This memo reports surface energy, mean nearest-neighbour distance and electron affinity for 10 films that contain scandium. All values come from r2SCAN calculations in VASP.

```
crystal	crystal structure	film	surface energy (J/m²)	mean nearest-neighbour distance (Å)	electron affinity (eV)
ScAlN2(010)	Cm	15.2 Å	1.80	1.913	1.6
Sc3Al2N5(100)	C2/m	8.8 Å	3.09	2.001	2.9
ScAlO3(11-20)	R3c	7.6 Å	1.70	1.893	2.6
ScGaN2(10-10)	R-3m	4.5 Å	2.39	1.933	2.8
Sc2TaNbO8(001)	Immm	3.4 Å	1.07	2.011	4.1
ScInN2(110)	P4/mmm	6.8 Å	1.13	2.245	3.7
ScTaN2(11-20)	P6_3/mmc	6.1 Å	2.93	2.071	3.5
Sc5InN6(100)	C2/m	14.3 Å	2.93	2.168	3.0
ScInO3(11-20)	P3m1	10.1 Å	1.61	2.060	2.3
ScIn2N3(100)	Cmc2_1	5.3 Å	1.59	2.077	4.2
```

A larger mean nearest-neighbour distance usually goes with a larger electron affinity in this set. One exception is Sc5InN6(100) compared with Sc2TaNbO8(001). Its mean nearest-neighbour distance is larger (2.168 Å against 2.011 Å), while its electron affinity is smaller (3.0 eV against 4.1 eV). The pair of ScInN2(110) and ScIn2N3(100) likewise runs against the trend. Although ScInN2(110) has a larger mean nearest-neighbour distance (2.245 Å, against 2.077 Å), its electron affinity is smaller, at 3.7 eV compared with 4.2 eV for ScIn2N3(100). Crystals that contain aluminium, 3 in all, average 2.4 eV in electron affinity, against 3.4 eV for the remainder. The mean nearest-neighbour distance hardly separates ScTaN2(11-20) (2.071 Å) from ScInO3(11-20) (2.060 Å), while the electron affinity does: 3.5 eV against 2.3 eV.